**Point defects in crystals that contain aluminium compared by maximum shift of a host atom and density of states near the Fermi level**

The maximum shift of a host atom and density of states near the Fermi level of 14 point defects in crystals that contain aluminium were calculated with VASP 6.6.1 at the r2SCAN level and are collected in the table.

```
crystal   crystal structure                                                             defect  max. shift of a host atom (Å)  DOS within 0.4 eV of the Fermi level (states/eV per atom)
AlNi3            Cu3Au type                                       Ni vacancy, cell of 31 atoms                            0.0                                                       0.69
TiAl3                  C2/m        Ti-on-Al antisite (next to 7 Al and 5 Ti), cell of 24 atoms                            0.1                                                       0.62
AlPt3                I4/mcm                                       Al vacancy, cell of 31 atoms                            0.1                                                       0.58
TiAl6Mo                C2/m  Mo-on-Al antisite (next to 8 Al, 1 Mo and 3 Ti), cell of 24 atoms                            0.1                                                       0.41
Al8Cu3Ru               C222              Al vacancy (next to 11 Al and 4 Cu), cell of 35 atoms                            0.1                                                       0.36
Al2Rh                P4/mmm                                       Rh vacancy, cell of 23 atoms                            0.1                                                       0.36
Al5Cu                 P-3m1                         Al vacancy (site 2 of 3), cell of 23 atoms                            0.0                                                       0.34
Al2Au          antifluorite                                       Au vacancy, cell of 23 atoms                            0.1                                                       0.30
NbAlRu2             Heusler                                       Ru vacancy, cell of 31 atoms                            0.1                                                       0.30
AlCu3                  Pmmn                                Cu-on-Al antisite, cell of 32 atoms                            0.0                                                       0.29
AlGaCu         half-Heusler                                       Cu vacancy, cell of 23 atoms                            0.1                                                       0.29
Ta3AlC2            P6_3/mmc                         Ta vacancy (3-fold site), cell of 47 atoms                            0.1                                                       0.23
ScAl2P3               P-6m2                                Al-on-Sc antisite, cell of 24 atoms                            0.0                                                       0.19
AlInSbN                P3m1                  Sb-on-In antisite (3-fold site), cell of 32 atoms                            0.1                                                       0.15
```

Of these crystals, the Ni vacancy in AlNi3 has the highest density of states near the Fermi level, at 0.69 states/eV per atom, whilst the Sb-on-In antisite in AlInSbN has the lowest density of states near the Fermi level, at 0.15 states/eV per atom. The density of states near the Fermi level and the maximum shift of a host atom do not appear to be related here in any clear way.